Calculated Poisson's ratio, longitudinal speed of sound and Young's modulus of crystals that contain iron

The table contains 15 crystals that contain iron. For each crystal it shows the Poisson's ratio, longitudinal speed of sound and Young's modulus, calculated with PET-OMat-S in UPET.

| crystal | Poisson's ratio | longitudinal speed of sound (km/s) | Young's modulus (GPa) |
|---|---|---|---|
| FeCo4 (C2/m) | 0.3035 | 5.6 | 204 |
| Fe2CoNi (Pmmm) | 0.3581 | 5.0 | 126 |
| CrFeN2 (P-4m2) | 0.3960 | 6.7 | 124 |
| Al2FeRh (Heusler) | 0.2686 | 6.8 | 261 |
| FeCo2NiB2 (Cm) | 0.3115 | 7.1 | 287 |
| FeNiPdPt (Pmmm) | 0.2507 | 4.5 | 211 |
| AlFeBi2O6 (R3) | 0.2917 | 4.8 | 144 |
| MnFe2Pt3 (P2/m) | 0.3082 | 4.4 | 205 |
| Fe2Ni (I4/mmm) | 0.3645 | 5.2 | 132 |
| Fe3CoB2 (Fmm2) | 0.2778 | 7.2 | 316 |
| Li2FeO4 (Cmcm) | 0.3084 | 5.3 | 59 |
| CrFe4SiB2 (I4/mcm) | 0.2551 | 7.2 | 293 |
| Ga3Fe3Co4Ni2 (P-3m1) | 0.3820 | 5.3 | 125 |
| Nb2MnFe (P4/mmm) | 0.3369 | 5.7 | 183 |
| FeCoB (Cm) | 0.2810 | 7.2 | 317 |

Crystals with a higher Young's modulus mostly have a lower Poisson's ratio. This is a tendency, not a strict rule. Compare FeCo2NiB2 and AlFeBi2O6. FeCo2NiB2 has the higher Young's modulus, 287 GPa against 144 GPa. Its Poisson's ratio, however, is higher: 0.3115 against 0.2917.